Mean nearest-neighbour distance and surface energy of films that contain sulfur

The table holds 20 films that contain sulfur. It lists their mean nearest-neighbour distance and surface energy. UPET was used to compute these with PET-OMat-S.

```
crystal	crystal structure	film	mean nearest-neighbour distance (Å)	surface energy (J/m²)
FeS2(001)	Pa-3	8.0 Å	2.17	0.995
ZnCuS4(001)	P2_1/c	11.9 Å	2.19	0.162
Al2S3(10-10)	R-3c	7.0 Å	2.26	0.319
NiSeS(001)	P2_1/c	5.7 Å	2.28	0.204
Zn4TeS3(11-20)	P3m1	7.8 Å	2.34	0.212
InCuSeS(010)	Cc	8.1 Å	2.36	0.345
NbVS4(010)	Cmmm	4.1 Å	2.36	0.423
Mg2InCuS4(100)	I-42m	8.4 Å	2.40	1.016
MnCdS2(11-20)	R3m	8.2 Å	2.40	0.395
TiS(11-20)	WC type	6.4 Å	2.42	1.431
Mg3Se2S(010)	Cmc2_1	3.6 Å	2.42	0.355
Zn3Cd2Te2S3(11-20)	R3m	6.3 Å	2.46	0.181
MoSBr(001)	F-43m	10.1 Å	2.47	0.237
ScInS3(10-10)	P6_3/mmc	7.2 Å	2.48	0.318
CdHgS2(11-20)	R3m	6.3 Å	2.50	0.286
HgS(10-10)	wurtzite	7.2 Å	2.51	0.133
In2SeS2(100)	C2	19.8 Å	2.58	0.225
Cd2SeS(11-20)	R-3m	7.9 Å	2.60	0.418
KYS2(11-20)	R-3m	8.1 Å	2.77	0.609
NaBiS2(11-20)	R-3m	6.0 Å	2.79	0.617
```

There is no clear trend of the mean nearest-neighbour distance with the surface energy in this table. Of all crystals here, TiS(11-20) has the highest surface energy. Its value is 1.431 J/m². The lowest surface energy is that of HgS(10-10), at 0.133 J/m². The mean surface energy is 0.185 J/m² for the 3 crystals that contain zinc. It is 0.490 J/m² for the others.